The table lists 13 point defects in crystals that contain sulfur together with their distance to the site's neighbours and change in volume per atom, calculated with CHGNet 0.3.0 in the chgnet package.

```
crystal      crystal structure                      defect  mean distance to neighbours (Å)  change in volume (%)
V2In2S3O3                   C2                    16.7% Cl                             2.83                  1.75
Na6S2ClO8F               Fm-3m  Sr-doped, cell of 36 atoms                             2.49                  3.57
Sn4Te2SeS5                  Cm                     16.7% I                             3.32                  1.42
Zn5HgTeS5                 P3m1  Cd-doped, cell of 36 atoms                             2.52                  1.39
Mg2ZnCdS2O2                 Pm                     12.5% N                             2.01                  0.67
FePS                    P2_1/c                    6.25% Si                             2.32                  0.67
BaCa2S3                  P-3m1  Br-doped, cell of 24 atoms                             3.05                  0.41
Cd6SeS5                   P3m1                      20% As                             2.69                  3.07
BaS                  rock salt                    6.25% La                             2.99                 −1.82
ZnS                        R3m                    6.67% Au                             2.50                  1.25
CdHg2S3                   P3m1  Ag-doped, cell of 24 atoms                             2.56                 −0.65
Cd4SeS3                   P3m1                       25% P                             2.52                 −0.52
Cd4Se3S                    R3m  Ga-doped, cell of 32 atoms                             2.39                 −1.39
```

The distance to the site's neighbours ranges from 2.01 Å for Mg2ZnCdS2O2 with 12.5% N to 3.32 Å for Sn4Te2SeS5 with 16.7% I. A relation between the distance to the site's neighbours and the change in volume per atom is not apparent from these data. A mean distance to the site's neighbours of 2.34 Å is found for the 3 crystals that contain zinc, and one of 2.72 Å for the rest.